### Calculated density, effective electron mass, band gap and formation energy of crystals of four elements

Listed below are density, effective electron mass, band gap and formation energy of 13 crystals of four elements. Every value was calculated with r2SCAN+rVV10 using the unnamed plane-wave code.

```
crystal      structure  density (g/cm³)  electron mass (mₑ)  band gap (eV)  formation energy (eV/atom)
YSc2AlO6            R3              4.4                 1.7           4.96                     -3.6837
Sr2ZrSnO6         P4mm              5.8                 0.3           3.49                     -3.0771
Sr2ZrGeO6         Amm2              5.7                 0.4           3.18                     -3.0593
K2TaNbO6         Fm-3m              5.9                 0.4           2.25                     -2.9032
Ba2TiPbO6         Amm2              7.2                 0.4           1.02                     -2.7241
Li4ZrCO6            C2              2.9                 1.5           4.99                     -2.3675
AlGa2InO6           R3              6.3                 0.3           3.47                     -2.3505
Cs2TiBr3Cl3        R3m              3.9                 2.5           1.89                     -2.1039
SrCaNCl            R3m              3.6                 0.5           2.36                     -1.8081
RbKAl2Br8         Cmmm              3.6                 0.4           2.88                     -1.5870
Ca2AlAgTe4       I-42m              4.1                 0.2           2.02                     -0.9503
ZrTi3Ni4Ge4      P-43m              6.9                 0.9           0.76                     -0.7724
Cu2GeSe2S       Cmc2_1              5.4                 0.1           0.34                     -0.3235
```

On the whole, the crystals with a higher formation energy are those with a smaller band gap, with some exceptions. Against the trend, the band gap of RbKAl2Br8 (2.88 eV) is larger than that of Ba2TiPbO6 (1.02 eV), even though the formation energy of RbKAl2Br8 is higher, -1.5870 eV/atom against -2.7241 eV/atom.